Using PBE calculations run in VASP 6.6.1, the volume per atom and density were determined for 12 crystals of two elements. The results are shown below. The mean atomic mass listed in the table is obtained from the formula, not from the calculations.

```
crystal,mean atomic mass (u),volume per atom (Å³),density (g/cm³)
InB3 (I4/mmm),36.81,11.70,5.2
Al4N3 (Cm),21.42,11.74,3.0
SiN (P4/nmm),21.05,12.47,2.8
Al2Ni (cubic Laves),37.55,14.61,4.3
Li3Au5 (Im-3m),125.71,16.30,12.8
MgW (rock salt),104.07,18.71,9.2
Zr3H (P6_3/mmc),68.67,19.46,5.9
RuBi (CsCl type),155.02,19.72,13.1
CdSi2 (rutile),56.19,24.40,3.8
Ga2Sb3 (R-3m),100.95,26.48,6.3
AgCl (zinc blende),71.66,27.73,4.3
ZnBi3 (Cu3Au type),173.08,28.88,10.0
```

The volume per atom and the mean atomic mass broadly rise together. Where the volume per atom is larger, the mean atomic mass is usually higher too. The trend does not hold for every pair. For CdSi2 the volume per atom is 24.40 Å³, larger than the 16.30 Å³ of Li3Au5, but the mean atomic mass of CdSi2 is 56.19 u, which is lower than the 125.71 u found for Li3Au5.